Crystals of three elements and their Young's modulus, elastic constant C13 and Debye temperature

The following table holds calculated Young's modulus, elastic constant C13 and Debye temperature for 17 crystals of three elements. SevenNet 0.13.0 was used with SevenNet-0 for all of them.

\begin{tabular}{lrrrr}
\hline
crystal & structure & Young's modulus (GPa) & C13 (GPa) & elastic Debye temperature (K) \\
\hline
Hg3TeS2 & P3m1 & 24.7 & 31.78 & 119 \\
AlAuTe2 & P3m1 & 25.0 & 37.05 & 126 \\
MgCdTe2 & P-4m2 & 29.8 & 31.75 & 158 \\
Cu5Pb2O6 & P-31m & 30.6 & 83.29 & 166 \\
LuGaIn2 & P4/mmm & 31.2 & 50.30 & 135 \\
Cd3Se2S & I-4m2 & 37.8 & 41.67 & 181 \\
Pd3GePb2 & R-3m & 37.9 & 74.65 & 136 \\
Ce2TeS2 & P-3m1 & 51.7 & 33.32 & 206 \\
Al4Ni3Ag & P4/mmm & 96.0 & 132.95 & 337 \\
Zr2GaC & P6\_3/mmc & 113.0 & 101.46 & 333 \\
CaZnO2 & I4\_1/amd & 127.3 & 98.60 & 464 \\
CaSnO3 & R-3 & 137.3 & 74.00 & 451 \\
ScInO3 & R-3c & 146.6 & 85.64 & 456 \\
Y3InN4 & R-3m & 159.1 & 82.44 & 424 \\
MgGeO3 & R-3 & 215.7 & 85.67 & 644 \\
Ta6CN2 & P312 & 217.8 & 232.39 & 321 \\
HfVN2 & P-6m2 & 228.6 & 179.15 & 439 \\
\hline
\end{tabular}

The highest Debye temperature in the table belongs to MgGeO3, at 644 K. The lowest belongs to Hg3TeS2, at 119 K. Crystals with a higher Debye temperature mostly have a higher Young's modulus as well.

An exception is CaZnO2. Its Debye temperature of 464 K is higher than the 321 K of Ta6CN2. Its Young's modulus of 127.3 GPa is lower than the 217.8 GPa of Ta6CN2. Averaged over the 5 crystals that contain oxygen, the Debye temperature is 436 K. Averaged over the others, it is 243 K.